For 7 crystals of space group P3m1 that contain phosphorus, lattice parameter a, band gap and density were computed using SCAN in GPAW, and the results are collected below. Mean atomic masses come from the formulas, not from the calculations.

| crystal | a (Å) | band gap (eV) | mean atomic mass (u) | density (g/cm³) |
|---|---|---|---|---|
| B2AsP | 3.27 | 1.3 | 31.88 | 4.200 |
| GaAlP2 | 3.86 | 1.8 | 39.66 | 3.212 |
| AlGa2AsP2 | 3.92 | 1.8 | 50.55 | 3.948 |
| Ga2AsP | 3.93 | 1.2 | 61.34 | 4.708 |
| Al2AsP | 3.93 | 2.1 | 39.96 | 3.069 |
| Ga3SbAsP | 4.07 | 0.0 | 72.80 | 5.072 |
| In2AsP | 4.22 | 0.4 | 83.88 | 5.197 |

- The lattice parameter a ranges from 3.27 Å for B2AsP to 4.22 Å for In2AsP.
- The mean atomic mass mostly follows the lattice parameter a: the larger the one, the higher the other, with some exceptions.
- Al2AsP and AlGa2AsP2 go against this: Al2AsP has the larger lattice parameter a (3.93 Å against 3.92 Å), yet its mean atomic mass is lower, 39.96 u against 50.55 u.